Crystals of two elements and their density of states near the Fermi level and density

Below are 10 crystals of two elements. For each, the density of states near the Fermi level and density are given. The values come from HSE06 calculations in VASP 6.6.1.

| crystal | structure | DOS within 0.2 eV of the Fermi level (states/eV per atom) | density (g/cm³) |
|---|---|---|---|
| PtW3 | Pm-3n | 0.65 | 19.93 |
| Hf3Pt | Pm-3n | 0.69 | 15.71 |
| Pt2Si | antifluorite | 0.46 | 15.13 |
| Pd2Si | antifluorite | 0.48 | 8.75 |
| HfBe2 | P6/mmm | 0.39 | 8.37 |
| Zn3Sn | Cu3Au type | 0.34 | 7.16 |
| Ni2Si | antifluorite | 0.49 | 6.69 |
| BeTe | NiAs type | 0.09 | 5.97 |
| Be2Ge | antifluorite | 0.05 | 3.92 |
| Si7Ge | R-3m | 0.36 | 2.58 |

Hf3Pt has the highest density of states near the Fermi level in the table, 0.69 states/eV per atom. Be2Ge has the lowest density of states near the Fermi level, 0.05 states/eV per atom. As a rule, the density of states near the Fermi level is higher where the density is higher. The rule is not strict. Not every pair fits. For Pt2Si the density is 15.13 g/cm³ and the density of states near the Fermi level is 0.46 states/eV per atom. For Ni2Si they are 6.69 g/cm³ and 0.49 states/eV per atom. The density of states near the Fermi level of Pt2Si is lower, although its density is higher. The tendency also fails for BeTe compared with Si7Ge. BeTe has the higher density (5.97 g/cm³ against 2.58 g/cm³). Its density of states near the Fermi level is nevertheless lower (0.09 states/eV per atom against 0.36 states/eV per atom). Crystals that contain beryllium: 3 entries, mean density of states near the Fermi level 0.18 states/eV per atom. All others: mean density of states near the Fermi level 0.50 states/eV per atom. One element moves down its group in the series Ni2Si 0.49 states/eV per atom, Pd2Si 0.48 states/eV per atom, Pt2Si 0.46 states/eV per atom. The density of states near the Fermi level decreases at every step.